# Computed minimum direct gap and ionisation energy for selected films with (110) faces

Using VASP with HSE03, the minimum direct gap and ionisation energy were calculated for each of 16 films with (110) faces, and the table records the results. The structures used here had first been relaxed with a different method, PBEsol.

```
crystal       crystal structure                     film  minimum direct gap (eV)  ionisation energy (eV)
YScN2(110)               P4/mmm                   11.7 Å                     0.78                    3.61
Pb2TeS(110)              P4/mmm                    6.3 Å                     1.16                    4.53
SnSe(110)             rock salt                   12.6 Å                     0.63                    4.54
CaS(110)              rock salt                   10.0 Å                     2.77                    4.77
LiH(110)              rock salt                   12.6 Å                     3.72                    4.82
PbTe(110)             rock salt                    9.1 Å                     1.25                    4.93
GaAs(110)           zinc blende                   10.0 Å                     1.64                    5.23
MgZnO2(110)              P4/mmm                    6.4 Å                     3.95                    5.33
CuI(110)            zinc blende                    6.3 Å                     2.51                    5.61
ZnSiAs2(110)              I-42d                    4.0 Å                     1.65                    5.82
LiI(110)                      –  10 Å, Li at the surface                     4.31                    6.21
AlCuSe2(110)              I-42d                    3.9 Å                     3.25                    6.39
ZrHfO4(110)              I4_1/a                    3.6 Å                     5.07                    6.95
TiS2(110)                 I-42d                    7.6 Å                     1.74                    7.06
CoSbO4(110)                Imma                    6.3 Å                     2.77                    7.33
HfTiO4(110)              Pmc2_1                   10.7 Å                     4.43                    8.30
```

At one end of the range stood HfTiO4(110), with an ionisation energy of 8.30 eV, the highest ionisation energy in the table. At the other end stood YScN2(110), with 3.61 eV. When the crystals were compared by minimum direct gap and by ionisation energy, a larger minimum direct gap was mostly matched by a higher ionisation energy.

For MgZnO2(110) compared with TiS2(110), the tendency was reversed. The minimum direct gap was 3.95 eV against 1.74 eV, while the ionisation energy was 5.33 eV against 7.06 eV, so MgZnO2(110) had the larger minimum direct gap and still the lower ionisation energy. We split the table into the 4 crystals that contain oxygen and the others. The mean ionisation energy was 6.98 eV for the first group and 5.29 eV for the second.